Elastic constant C11, mean nearest-neighbour distance and elastic constant C44 for a set of crystals of three elements

This table covers 9 crystals of three elements. The columns give elastic constant C11, mean nearest-neighbour distance and elastic constant C44, calculated with r2SCAN using the unnamed code.

\begin{tabular}{lrrrr}
\hline
crystal & structure & C11 (GPa) & mean nearest-neighbour distance (Å) & C44 (GPa) \\
\hline
BaMnF6 & Fm-3m & 113.82 & 1.904 & 4.42 \\
MgHfO3 & P4/mbm & 247.00 & 2.099 & 16.08 \\
Zn2TeSe & R3m & 97.88 & 2.504 & 23.65 \\
Zr2InC & P6\_3/mmc & 264.43 & 2.522 & 80.58 \\
YB2C2 & P4/mbm & 524.82 & 1.752 & 91.68 \\
TaCuW2 & P4mm & 387.65 & 2.695 & 109.98 \\
MnCo2Sb & Heusler & 261.82 & 2.587 & 113.61 \\
Hf3AlC2 & P6\_3/mmc & 360.94 & 2.380 & 125.37 \\
Ta2WN3 & P-6 & 493.02 & 2.069 & 164.56 \\
\hline
\end{tabular}

Of all entries, YB2C2 has the highest elastic constant C11 (524.82 GPa). Zn2TeSe has the lowest (97.88 GPa). On the whole, the elastic constant C11 follows the elastic constant C44 upward. One exception involves Hf3AlC2 and YB2C2. Of the two, Hf3AlC2 has the higher elastic constant C44, 125.37 GPa to 91.68 GPa. Its elastic constant C11, at 360.94 GPa, is lower than the 524.82 GPa of YB2C2.